# Films that contain titanium and their calculated surface energy and density of states near the Fermi level

In this experiment the surface energy and density of states near the Fermi level of 7 films that contain titanium were computed with PBEsol, and VASP was used for all runs. The table collects the results.

| crystal | crystal structure | film | surface energy (J/m²) | DOS within 0.2 eV of the Fermi level (states/eV per atom) |
|---|---|---|---|---|
| TiWO4(010) | Cmmm | 3.4 Å | 1.179 | 0.741 |
| TiO(11-20) | WC type | 5.6 Å | 2.374 | 0.973 |
| Ti3Nb2N5(001) | Immm | 7.6 Å | 2.809 | 0.507 |
| Ti2CN(001) | Pmmn | 6.0 Å | 4.045 | 0.633 |
| Ti3CN2(010) | Immm | 6.3 Å | 1.575 | 0.305 |
| TiC(001) | rock salt | 6.4 Å | 1.938 | 0.196 |
| ZrTi3N4(010) | C2/m | 6.1 Å | 2.932 | 0.478 |

In these data the surface energy does not follow the density of states near the Fermi level in any evident way. The highest surface energy in this set belongs to Ti2CN(001) (4.045 J/m²) and the lowest to TiWO4(010) (1.179 J/m²). Averaged over the 4 crystals that contain nitrogen, the surface energy is 2.840 J/m², and over the remaining ones it is 1.830 J/m².